The following table gives the maximum atomic spin moments of 7 crystals of space group R-3m, as calculated in Quantum ESPRESSO with revPBE. All calculations used structures that had been relaxed beforehand with PBEsol. The mean atomic mass in the table is not a result of the calculations. It follows directly from the formula.

```
crystal  max. spin moment of an atom (μB)  mean atomic mass (u)
CaV4O8                               1.08                  28.6
NiO                                  1.33                  37.3
Fe2NF                                1.38                  36.2
Mn2NF                                1.82                  35.7
TaCrN2                               1.84                  65.2
NbCrN2                               1.94                  43.2
Co3Pd2                               1.98                  77.9
```

In most cases, a higher mean atomic mass goes together with a larger maximum atomic spin moment. Compare NiO and Mn2NF: the mean atomic mass is higher for NiO (37.3 u as opposed to 35.7 u), yet the maximum atomic spin moment of NiO is smaller, at 1.33 μB against 1.82 μB. Of the crystals in the table, Co3Pd2 has the largest maximum atomic spin moment, at 1.98 μB, and CaV4O8 has the smallest, at 1.08 μB.